**Calculated density, band gap, volume per atom and formation energy for crystals of space group Pm that contain oxygen**

The table lists density, band gap, volume per atom and formation energy for 9 crystals of space group Pm that contain oxygen, calculated with PBE in GPAW.

| crystal | density (g/cm³) | band gap (eV) | volume per atom (Å³) | formation energy (eV/atom) |
|---|---|---|---|---|
| LaLu2YO6 | 7.896 | 3.5 | 14.17 | -3.4112 |
| BaTiSnPbO6 | 7.277 | 2.1 | 13.85 | -2.2148 |
| Lu3InO6 | 8.516 | 2.1 | 14.35 | -2.9213 |
| TaNbO5 | 5.967 | 1.8 | 14.07 | -2.7431 |
| Mg6ZnCd3O10 | 5.422 | 1.8 | 10.85 | -1.9894 |
| MgZn3O4 | 4.800 | 1.3 | 12.30 | -1.7234 |
| MgZn2CdSn2O8 | 5.899 | 1.0 | 12.73 | -1.5948 |
| TiTaV2O8 | 5.811 | 0.0 | 10.92 | -2.6127 |
| TiWO5 | 5.580 | 0.0 | 13.25 | -2.4181 |

Among the 3 crystals that contain titanium, the band gap averages 0.7 eV. For the remaining crystals, the average is 1.9 eV. There is a general tendency for a higher density to go with a larger band gap. A departure from this pattern is seen for MgZn2CdSn2O8 and Mg6ZnCd3O10. Their densities are 5.899 g/cm³ and 5.422 g/cm³, so MgZn2CdSn2O8 has the higher density, but the band gaps are 1.0 eV and 1.8 eV, so the band gap of MgZn2CdSn2O8 is smaller. As is common for PBE, the calculated band gaps are usually below the measured values.